This page gives calculated distance to the site's neighbours and density of states near the Fermi level for 8 point defects in crystals that contain platinum. The calculations were done in VASP at the PBEsol level.

\begin{tabular}{lrrrr}
\hline
crystal & crystal structure & defect & mean distance to neighbours (Å) & DOS within 0.4 eV of the Fermi level (states/eV per atom) \\
\hline
LaPt5 & P6/mmm & Sr-doped, cell of 36 atoms & 3.36 & 0.642 \\
Pt & fcc & 12.5\% Ni & 2.74 & 1.430 \\
PdPtTe2 & P2\_1/m & 12.5\% Ag & 2.73 & 0.478 \\
Al6Ni3PtRu2 & P4/mmm & Fe-doped, cell of 48 atoms & 2.69 & 0.428 \\
NiPd2PtSi4 & P4mm & 6.25\% Sb, −2.4\% biaxial strain in the (001) plane & 2.68 & 0.314 \\
Pt8Si3Ge & C2/m & 16.7\% Ga & 2.51 & 0.287 \\
Al2CoPt & P4/mmm & Mn-doped, cell of 32 atoms & 2.48 & 0.436 \\
CoPtSi4 & P4/mmm & Fe-doped, cell of 24 atoms & 2.30 & 0.259 \\
\hline
\end{tabular}

Of all crystals in the table, Sr-doped LaPt5 has the largest distance to the site's neighbours (3.36 Å) and Fe-doped CoPtSi4 the smallest distance to the site's neighbours (2.30 Å). On the whole, the distance to the site's neighbours and the density of states near the Fermi level go up together: a larger distance to the site's neighbours tends to come with a higher density of states near the Fermi level. NiPd2PtSi4 with 6.25% Sb and Mn-doped Al2CoPt do not follow this. The distance to the site's neighbours of NiPd2PtSi4 with 6.25% Sb is larger (2.68 Å versus 2.48 Å), but its density of states near the Fermi level of 0.314 states/eV per atom is lower than the 0.436 states/eV per atom of Mn-doped Al2CoPt.